### The density of states near the Fermi level, change in volume per atom and distance to the site's neighbours of point defects in crystals that contain aluminium

The table lists the density of states near the Fermi level, change in volume per atom and distance to the site's neighbours of 8 point defects in crystals that contain aluminium, calculated with PBEsol in VASP 6.6.1.

```
crystal   crystal structure                      defect  DOS within 0.4 eV of the Fermi level (states/eV per atom)  change in volume (%)  mean distance to neighbours (Å)
Al3InC3               P-6m2  As-doped, cell of 28 atoms                                                       0.24                 4.268                             2.40
La2Al7Cu               P4mm                      25% Ba                                                       0.32                 2.051                             3.46
Al4Ag                 P-6m2                    16.7% Pb                                                       0.38                 4.503                             3.18
AlNi              CsCl type  Mg-doped, cell of 32 atoms                                                       0.45                 0.890                             2.54
NbAl                   Cmmm                    16.7% Zn                                                       0.54                -0.833                             2.85
Al3Ni2                 R-3m                    7.14% Cu                                                       0.66                 0.354                             2.64
Cr2AlC             P6_3/mmc                    12.5% In                                                       0.86                 1.627                             2.77
AlCo                  P2_13                    12.5% Si                                                       0.87                -1.346                             2.58
```

As the change in volume per atom increases, the density of states near the Fermi level tends to decrease. Take Cr2AlC with 12.5% In and NbAl with 16.7% Zn. The change in volume per atom of Cr2AlC with 12.5% In is larger, 1.627 % against -0.833 %, but its density of states near the Fermi level, 0.86 states/eV per atom, is higher than that of NbAl with 16.7% Zn, 0.54 states/eV per atom. Of all entries, the highest density of states near the Fermi level belongs to AlCo with 12.5% Si (0.87 states/eV per atom) and the lowest density of states near the Fermi level to As-doped Al3InC3 (0.24 states/eV per atom).